**Table of static permittivity, density and electronic permittivity for crystals of two elements**

For 6 crystals of two elements, the static permittivity, density and electronic permittivity were calculated with SOGGA, using VASP 6.6.1, and are listed below.

```
crystal,static relative permittivity,density (g/cm³),electronic relative permittivity
TeO3 (R-3c),14.11,6.285,5.256
HfO2 (rutile),25.94,9.483,4.744
GeO2 (rutile),13.87,6.183,4.384
Y2O3 (R-3c),15.66,5.286,4.259
SiO2 (rutile),10.48,4.245,3.486
Al2O3 (R-3c),10.13,3.967,3.293
```

The density is highest for HfO2, at 9.483 g/cm³, and lowest for Al2O3, at 3.967 g/cm³. The electronic permittivity and the density tend to rise together: where the electronic permittivity is higher, the density is mostly higher as well. The tendency does not hold for TeO3 compared with HfO2. Although the electronic permittivity of TeO3 is higher, at 5.256 against 4.744, its density of 6.285 g/cm³ is lower than the 9.483 g/cm³ of HfO2.